Elastic constant C33, mean nearest-neighbour distance and maximum zone-centre phonon frequency without LO shift across crystals of two elements

Ran 12 crystals of two elements in LAMMPS with MEAM. The table lists the resulting elastic constant C33, mean nearest-neighbour distance and maximum zone-centre phonon frequency without LO shift.

```
crystal            C33 (GPa)  mean nearest-neighbour distance (Å)  max. phonon at Γ, no LO shift (cm⁻¹)
MgAl7 (R-3m)             115                                 2.86                                   322
Ti7V (P-6m2)             210                                 2.85                                   280
NiPd (P-3m1)             292                                 2.58                                   258
NiCu4 (R-3m)             272                                 2.53                                   250
Fe2Ni (I4/mmm)           223                                 2.52                                   242
CoCu (P4/nmm)            223                                 2.52                                   250
V3Ni2 (I4/mmm)           354                                 2.52                                   392
CoCu (P-3m1)             271                                 2.50                                   260
Co5Cu (P-3m1)            310                                 2.50                                   266
Co2Ni (CdI2 type)        336                                 2.49                                   268
FeNi2 (I4/mmm)           311                                 2.47                                   281
AlN (wurtzite)           358                                 1.89                                   803
```

Where the elastic constant C33 is higher, the mean nearest-neighbour distance is mostly smaller. Compare NiPd and Fe2Ni. NiPd has the higher elastic constant C33, 292 GPa against 223 GPa. But its mean nearest-neighbour distance is larger, 2.58 Å against 2.52 Å. Elastic constant C33 is almost equal for V3Ni2 and AlN, at 354 GPa and 358 GPa. But mean nearest-neighbour distance is 2.52 Å for V3Ni2 and 1.89 Å for AlN.